Below are the density of states near the Fermi level, change in volume per atom and maximum atomic spin moment of 6 point defects in crystals that contain aluminium. Each value was computed with r2SCAN in VASP.

| crystal | crystal structure | defect | DOS within 0.4 eV of the Fermi level (states/eV per atom) | change in volume (%) | max. spin moment of an atom (μB) |
|---|---|---|---|---|---|
| TaAlCo2 | Heusler | Sn-doped, cell of 32 atoms | 0.182 | 1.536 | 1.22 |
| Al2CoPt | P4/mmm | 25% Pd | 0.290 | -0.249 | 1.01 |
| Ti3Al2W3C4 | P-3m1 | 25% Fe | 0.359 | -0.738 | 2.70 |
| MnAl2Ni3 | P4/mmm | Ga-doped, cell of 24 atoms | 0.465 | 2.447 | 3.85 |
| AlFe3 | Cu3Au type | 16.7% Pd | 0.533 | 4.848 | 2.69 |
| AlNi | P3m1 | 8.33% Fe | 0.552 | 0.762 | 3.08 |

Sorted by maximum atomic spin moment, the crystals fall roughly into the same order by density of states near the Fermi level. A larger maximum atomic spin moment usually comes with a higher density of states near the Fermi level. The tendency does not hold for Sn-doped TaAlCo2 and Al2CoPt with 25% Pd. The maximum atomic spin moment of Sn-doped TaAlCo2, 1.22 μB, is larger than that of Al2CoPt with 25% Pd, 1.01 μB, but its density of states near the Fermi level, 0.182 states/eV per atom, is lower than the 0.290 states/eV per atom of Al2CoPt with 25% Pd. Ga-doped MnAl2Ni3 has the largest maximum atomic spin moment in the table (3.85 μB). The smallest maximum atomic spin moment is found for Al2CoPt with 25% Pd (1.01 μB). The maximum atomic spin moment hardly differs between Ti3Al2W3C4 with 25% Fe and AlFe3 with 16.7% Pd, 2.70 μB against 2.69 μB, whereas the density of states near the Fermi level differs clearly, 0.359 states/eV per atom against 0.533 states/eV per atom.